This page collects 12 crystals that contain barium together with their minimum optical phonon frequency and band gap, which we calculated with PBEsol using Quantum ESPRESSO 7.5.

| crystal | structure | min. optical phonon at Γ (cm⁻¹) | band gap (eV) |
|---|---|---|---|
| BaC2 | C2/m | 168 | 1.797 |
| BaPd2 | cubic Laves | 83 | 0.000 |
| BaCa2F6 | P-3m1 | 81 | 6.692 |
| BaTiSe3 | P3m1 | 78 | 0.494 |
| BaLiTeF | P4/nmm | 71 | 2.531 |
| BaSr2O3 | P-3m1 | 68 | 2.631 |
| Ba2SrSi6 | P-3m1 | 65 | 0.000 |
| Ba3SeS2 | P-3m1 | 63 | 1.899 |
| BaCdPF | P4/nmm | 59 | 1.059 |
| BaSrAsI | R3m | 57 | 1.230 |
| BaSn2Sb2 | P-3m1 | 37 | 0.000 |
| BaPbF6 | R-3m | −53 | 3.049 |

In this table the minimum optical phonon frequency and the band gap show no clear relation to each other. BaC2 shows the highest minimum optical phonon frequency in this set, 168 cm⁻¹, and BaPbF6 the lowest, −53 cm⁻¹. Measured band gaps are usually larger than those calculated with PBEsol. The phonon frequencies below follow the usual convention of writing imaginary values as negative ones, which means that a structure with a negative entry is not stable in this form. Calculations of this kind do not tell us whether all of these crystals can actually be made, and some of them exist only on paper.